## Crystals that contain bismuth: minimum direct gap, mean nearest-neighbour distance and density

The values in the table are not measured but calculated: minimum direct gap, mean nearest-neighbour distance and density for 12 crystals that contain bismuth, obtained with r2SCAN+D3(BJ) in VASP.

| crystal | structure | minimum direct gap (eV) | mean nearest-neighbour distance (Å) | density (g/cm³) |
|---|---|---|---|---|
| Bi2Sb2Te5Se | C2/m | 0.300 | 3.0222 | 6.93 |
| BiSbTe2Se | Pm | 0.411 | 2.9214 | 6.88 |
| Bi4TeSe5 | Cm | 0.545 | 2.9122 | 7.50 |
| Bi3SbTe4S2 | Cm | 0.555 | 2.9349 | 7.02 |
| Bi2Se3 | R-3m | 0.623 | 2.8964 | 7.50 |
| AuBiF4 | Cmmm | 0.719 | 2.2841 | 7.15 |
| AgBiSe2 | R3m | 1.609 | 2.6881 | 6.61 |
| AgBiS2 | R3m | 1.830 | 2.5758 | 6.08 |
| Bi2IClO2 | Pmn2_1 | 2.434 | 2.4645 | 7.42 |
| BiBrO | P4/nmm | 2.771 | 2.6092 | 8.06 |
| BiBr3 | P2_1/c | 3.076 | 2.8747 | 5.22 |
| Zn3Bi2S2Cl8 | C2/m | 3.192 | 2.5350 | 4.51 |

The mean nearest-neighbour distance ranges from 2.2841 Å for AuBiF4 up to 3.0222 Å for Bi2Sb2Te5Se. Here the minimum direct gap and the mean nearest-neighbour distance tend to move in opposite directions. Not every pair follows this. Although BiBr3 has a larger minimum direct gap than AuBiF4 (3.076 eV against 0.719 eV), its mean nearest-neighbour distance is larger (2.8747 Å against 2.2841 Å).